Below are 13 crystals that contain copper. The columns give their mean nearest-neighbour distance, formation energy and density. These values come from PW91 calculations in GPAW. Mean atomic mass is taken from the formula. It is not part of the computed results.

```
crystal             mean nearest-neighbour distance (Å)  mean atomic mass (u)  formation energy (eV/atom)  density (g/cm³)
CuIr (P4/mmm)                                    2.6653                   128                      0.2751           15.743
CuPt (WC type)                                   2.6910                   129                     −0.1382           15.222
CuRh2Sn (Heusler)                                2.6976                    97                     −0.3243           10.660
InCuAuSb (P3m1)                                  2.7161                   124                     −0.1199            9.640
NiCu (WC type)                                   2.5088                    61                      0.0309            8.922
MnInCu2 (Heusler)                                2.6862                    74                      0.0748            8.259
Lu2Ga8Cu (P4/mmm)                                2.7623                    88                     −0.3540            8.016
InCuO2 (P-6m2)                                   2.1859                    53                     −0.8584            6.370
Cu2HgSiTe4 (I-42m)                               2.6200                   108                     −0.1300            6.254
Y2ZnCu (Heusler)                                 3.0527                    77                     −0.3150            5.815
AlCu (P4/mmm)                                    2.6179                    45                     −0.1557            5.536
AlGaCu2O4 (P-3m1)                                1.9055                    36                     −1.7069            5.478
CuScO2 (P-6m2)                                   2.1183                    35                     −2.0610            4.682
```

Crystals with a higher density mostly have a higher formation energy as well. This is a tendency, not a strict rule. CuPt and MnInCu2 go against this tendency. CuPt has the higher density, 15.222 g/cm³ against 8.259 g/cm³. Yet its formation energy is lower, −0.1382 eV/atom against 0.0748 eV/atom.